The table below lists the maximum atomic spin moment and maximum gap near the Fermi level of 11 iron-doped crystals, all calculated with PBE in VASP 6.6.1.

| crystal | crystal structure | defect | max. spin moment of an atom (μB) | max. gap near the Fermi level (eV) |
|---|---|---|---|---|
| CaSiSnO5 | C2/c | Fe-doped, cell of 32 atoms | 3.1 | 0.900 |
| MgZnO2 | Pmn2_1 | Fe-doped, cell of 32 atoms | 3.5 | 1.014 |
| GeSnSe4 | I-4 | Fe-doped, cell of 30 atoms | 2.9 | 0.244 |
| GaS | – | Fe-doped, sheet, cell of 36 atoms | 3.5 | 0.797 |
| MgGeBr6 | – | Fe-doped, sheet, cell of 32 atoms | 1.9 | 0.639 |
| BaTiO3 | R3m | Fe-doped, cell of 35 atoms | 3.1 | 0.795 |
| GaF3 | R-3c | Fe-doped, cell of 32 atoms | 4.2 | 1.833 |
| ZrMnO3 | R3c | Fe-doped, cell of 40 atoms | 4.3 | 0.748 |
| Li2MgMn3O8 | R-3m | Fe-doped, cell of 28 atoms | 2.8 | 0.236 |
| Pt4Se7S | – | Fe-doped, sheet, cell of 24 atoms | 1.9 | 0.481 |
| MgSbF5 | P2_1/c | Fe-doped, cell of 28 atoms | 3.6 | 1.853 |

Of all the entries, Fe-doped MgSbF5 reaches the largest maximum gap near the Fermi level and Fe-doped Li2MgMn3O8 the smallest maximum gap near the Fermi level, at 1.853 eV and 0.236 eV respectively. In most cases, a crystal with a larger maximum gap near the Fermi level also has a larger maximum atomic spin moment.

Fe-doped MgZnO2 and Fe-doped ZrMnO3 run against this tendency: the maximum gap near the Fermi level of Fe-doped MgZnO2 is larger (1.014 eV against 0.748 eV), yet its maximum atomic spin moment is smaller (3.5 μB against 4.3 μB). Further, the maximum atomic spin moment of Fe-doped MgGeBr6 (1.9 μB) is smaller than that of Fe-doped GeSnSe4 (2.9 μB), even though Fe-doped MgGeBr6 has the larger maximum gap near the Fermi level of the two, with 0.639 eV against 0.244 eV.